**Calculated distance to the site's neighbours and change in volume per atom of indium-doped crystals**

The table lists the distance to the site's neighbours and change in volume per atom of 20 indium-doped crystals, calculated with PBE in the unnamed code.

| crystal | crystal structure | defect | mean distance to neighbours (Å) | change in volume (%) |
|---|---|---|---|---|
| AlN | wurtzite | In-doped, cell of 48 atoms | 2.1209 | 1.8 |
| AlGa5N6 | Cm | In-doped, cell of 48 atoms | 2.1240 | 1.4 |
| Mg2SiSnO6 | R3 | In-doped, cell of 40 atoms | 2.1596 | 4.8 |
| SnO2 | Pbcn | In-doped, cell of 24 atoms | 2.1783 | 1.6 |
| Mg3Zn2O5 | Immm | In-doped, cell of 50 atoms | 2.2146 | 2.5 |
| ScTaPb2O6 | Amm2 | In-doped, cell of 30 atoms | 2.2649 | -0.1 |
| Si2GeC | Pmm2 | In-doped, cell of 32 atoms | 2.2888 | 2.0 |
| CaMnF4 | I4/mcm | In-doped, cell of 24 atoms | 2.4588 | 2.5 |
| BeCdSn2P4 | I-4 | In-doped, cell of 32 atoms | 2.5590 | -0.2 |
| BaSrSi4 | P-3m1 | In-doped, cell of 24 atoms | 2.5867 | 2.6 |
| Zn3CdS4 | P3m1 | In-doped, cell of 32 atoms | 2.6029 | 1.0 |
| Si3GeSnC3 | P3m1 | In-doped, cell of 32 atoms | 2.6902 | 0.2 |
| MnZn4Se5 | R3m | In-doped, cell of 30 atoms | 2.7251 | 2.4 |
| Zn2CdSe3 | P3m1 | In-doped, cell of 36 atoms | 2.7283 | 1.0 |
| Ge | R-3 | In-doped, cell of 32 atoms | 2.7504 | 1.2 |
| ZnNiSe2 | R-3m | In-doped, −1.6% biaxial strain in the (0001) plane, cell of 28 atoms | 2.8104 | 1.8 |
| K2CdSiSe4 | I-4 | In-doped, cell of 32 atoms | 2.8398 | 2.1 |
| Zn2Al5 | C2/m | In-doped, +1.5% biaxial strain in the (001) plane, cell of 35 atoms | 2.9617 | 0.8 |
| ScAl | CsCl type | In-doped, cell of 32 atoms | 2.9821 | 1.2 |
| MgZnCdTe3 | P3m1 | In-doped, cell of 24 atoms | 2.9874 | 3.3 |

Range of the change in volume per atom: from -0.2 % for In-doped BeCdSn2P4 to 4.8 % for In-doped Mg2SiSnO6. No trend links the change in volume per atom to the distance to the site's neighbours among the listed crystals. The mean change in volume per atom is 3.5 % among the 3 crystals that contain magnesium and 1.4 % among the others.